**Volume per atom, maximum atomic spin moment and formation energy in crystals of three elements**

The table holds calculated volume per atom, maximum atomic spin moment and formation energy. It covers 14 crystals of three elements. The calculations used PBE+U in VASP. Mean atomic mass comes from the chemical formula alone, not from the calculations.

```
crystal     structure  volume per atom (Å³)  max. spin moment of an atom (μB)  formation energy (eV/atom)  mean atomic mass (u)
Gd5In11Co6       Cmmm                 21.12                              6.97                      -0.267                 109.2
GdMg2Cu9     P6_3/mmc                 14.93                              6.93                      -0.165                  64.8
Sr3Ni2O6         R-3c                 13.06                              1.77                      -2.200                  43.3
Gd2AsP5          C2/m                 19.87                              6.91                      -0.632                  68.0
Nb4Mn3O13          Cm                 15.29                              4.57                      -2.619                  37.2
GdOs2C2          Fddd                 14.13                              6.93                       0.078                 112.3
Gd2Mn2Al         Cmce                 21.39                              7.13                      -0.013                  90.3
Gd2Mn2O7        Fd-3m                 11.82                              6.84                      -2.827                  48.8
Fe2AsO5          C2/c                 12.52                              4.28                      -1.689                  33.3
EuAl3Ru        P4/mmm                 18.84                              6.67                      -0.325                  66.8
CsVF6        P4_2/mcm                 20.59                              0.00                      -3.038                  37.2
Cs4VO4           C2/c                 25.88                              0.95                      -1.948                  71.8
EuPt2C2          Fddd                 15.13                              6.69                       0.333                 113.2
V2PbO4           Cmmm                 15.66                              1.90                      -1.990                  53.3
```

The formation energy and the mean atomic mass tend to rise together. A higher formation energy usually comes with a higher mean atomic mass. Not every pair fits. For Fe2AsO5 the formation energy is -1.689 eV/atom and the mean atomic mass is 33.3 u. For Gd2Mn2O7 they are -2.827 eV/atom and 48.8 u. The mean atomic mass of Fe2AsO5 is lower, although its formation energy is higher. Likewise, the formation energy of GdMg2Cu9, -0.165 eV/atom, is higher than that of Cs4VO4, -1.948 eV/atom. The mean atomic mass of GdMg2Cu9 is lower, however: 64.8 u compared with 71.8 u.